I ran r2SCAN+D3(BJ) calculations in the unnamed plane-wave code for 6 point defects in crystals that contain sulfur and collected their pair interaction energy and maximum gap near the Fermi level in the table below.

```
crystal      crystal structure                                       defect  pair interaction energy, negative for attraction (eV)  max. gap near the Fermi level (eV)
Hf4SeS7                   P3m1  middle pair of As dopants, cell of 36 atoms                                                 -0.112                                0.82
Al3Ga5Se4S4               P3m1    close pair of P dopants, cell of 48 atoms                                                 -1.030                                0.93
BiS2                      C2/m      far pair of I dopants, cell of 36 atoms                                                 -0.479                                1.10
Ga3Se2S                   P3m1   close pair of Te dopants, cell of 36 atoms                                                  0.091                                1.26
HfS2                 CdI2 type     far pair of Se dopants, cell of 27 atoms                                                 -0.006                                1.32
Li3NbS4                  P-43m   close pair of Cu dopants, cell of 32 atoms                                                 -0.002                                2.26
```

Of all entries, Li3NbS4 (close pair of Cu dopants) comes out with the largest maximum gap near the Fermi level (2.26 eV). The smallest maximum gap near the Fermi level is that of Hf4SeS7 (middle pair of As dopants), at 0.82 eV. Sorting by maximum gap near the Fermi level roughly sorts by pair interaction energy too, since larger maximum gaps near the Fermi level tend to come with higher pair interaction energies.

One pair that does not fit is Al3Ga5Se4S4 (close pair of P dopants) (maximum gap near the Fermi level 0.93 eV, pair interaction energy -1.030 eV) and Hf4SeS7 (middle pair of As dopants) (maximum gap near the Fermi level 0.82 eV, pair interaction energy -0.112 eV). The maximum gap near the Fermi level of Al3Ga5Se4S4 (close pair of P dopants) is larger, and still its pair interaction energy is lower. Mean maximum gap near the Fermi level: 1.00 eV for the 3 crystals that contain selenium, 1.56 eV for the others.